## Calculated density of states near the Fermi level and density of crystals that contain copper

The table lists density of states near the Fermi level and density for 12 crystals that contain copper, calculated with PBEsol in VASP. Unlike the other values, the mean atomic mass follows directly from the formula.

| crystal | DOS within 0.2 eV of the Fermi level (states/eV per atom) | density (g/cm³) | mean atomic mass (u) |
|---|---|---|---|
| CuRu3 (Cu3Au type) | 1.5 | 11.7 | 92 |
| Co3NiCu3Ag (P-6m2) | 0.8 | 9.6 | 67 |
| KCu4O3 (P4/mmm) | 0.7 | 5.3 | 43 |
| Cu4Ru (R-3m) | 0.7 | 9.9 | 71 |
| InNi3CuAg (P3m1) | 0.5 | 9.8 | 77 |
| InCuAgSn (Pmn2_1) | 0.4 | 8.5 | 101 |
| CuSnO2 (P4/nmm) | 0.3 | 5.6 | 54 |
| Cu2PbO3 (Cmmm) | 0.3 | 7.8 | 64 |
| Sr2CuWO6 (I4/m) | 0.3 | 7.0 | 52 |
| Cu3Ag3GeSn (Pmm2) | 0.3 | 9.5 | 88 |
| Cu6SiSn (Pmm2) | 0.2 | 8.6 | 66 |
| CuAuTe (Cmcm) | 0.2 | 9.9 | 129 |

The density is highest for CuRu3, at 11.7 g/cm³, and lowest for KCu4O3, at 5.3 g/cm³. As a rule, where the density is higher, the mean atomic mass is higher too.

Exceptions exist, among them Cu4Ru and InCuAgSn. The density of Cu4Ru is higher (9.9 g/cm³ versus 8.5 g/cm³), while its mean atomic mass is lower (71 u versus 101 u). Although its atoms are heavier, InCuAgSn is the less dense crystal. The reason is space: the volume per atom of InCuAgSn is 19.864 Å³, while that of Cu4Ru is 11.930 Å³. Since density equals mean atomic mass divided by volume per atom, this outweighs the heavier atoms.